The table below lists the mean nearest-neighbour distance and surface energy of 14 films with (11-20) faces, all calculated with PET-OMAD-S in UPET.

| crystal | crystal structure | film | mean nearest-neighbour distance (Å) | surface energy (J/m²) |
|---|---|---|---|---|
| LiO(11-20) | P6_3/mmc | 4.7 Å | 1.708 | 1.00 |
| Al3GaO6(11-20) | R-3 | 4.8 Å | 1.765 | 1.37 |
| MoSi3C4(11-20) | P3m1 | 6.2 Å | 1.833 | 2.36 |
| GaAlN2(11-20) | P3m1 | 7.9 Å | 1.861 | 2.08 |
| SiGe2C(11-20) | P3m1 | 3.6 Å | 1.984 | 0.68 |
| SiGe5C2(11-20) | P3m1 | 3.6 Å | 2.042 | 0.65 |
| InN(11-20) | wurtzite | 7.0 Å | 2.098 | 1.41 |
| Zn2AsBr(11-20) | R3m | 10.1 Å | 2.396 | 0.22 |
| GaIn2P3(11-20) | P3m1 | 8.1 Å | 2.427 | 0.69 |
| In2SbP(11-20) | P3m1 | 6.6 Å | 2.600 | 0.44 |
| Cd2Hg2Te3Se(11-20) | R3m | 9.3 Å | 2.704 | 0.19 |
| InAg2Au(11-20) | P3m1 | 4.5 Å | 2.735 | 0.87 |
| MgPb2(11-20) | P-6m2 | 5.2 Å | 3.082 | 0.41 |
| MgPb3(11-20) | P-6m2 | 7.0 Å | 3.095 | 0.39 |

On the whole, the mean nearest-neighbour distance is smaller where the surface energy is higher, although this is a tendency and not a strict rule. One exception: InAg2Au(11-20) has a higher surface energy than Zn2AsBr(11-20) (0.87 J/m² against 0.22 J/m²), while its mean nearest-neighbour distance is larger (2.735 Å against 2.396 Å). Likewise, GaAlN2(11-20) has a higher surface energy than LiO(11-20) (2.08 J/m² and 1.00 J/m²), while its mean nearest-neighbour distance is larger: 1.861 Å for GaAlN2(11-20) and 1.708 Å for LiO(11-20). The surface energy is highest for MoSi3C4(11-20), at 2.36 J/m², and lowest for Cd2Hg2Te3Se(11-20), at 0.19 J/m². Splitting the table in two, we find a mean surface energy of 1.38 J/m² for the 3 crystals that contain gallium and of 0.78 J/m² for the rest.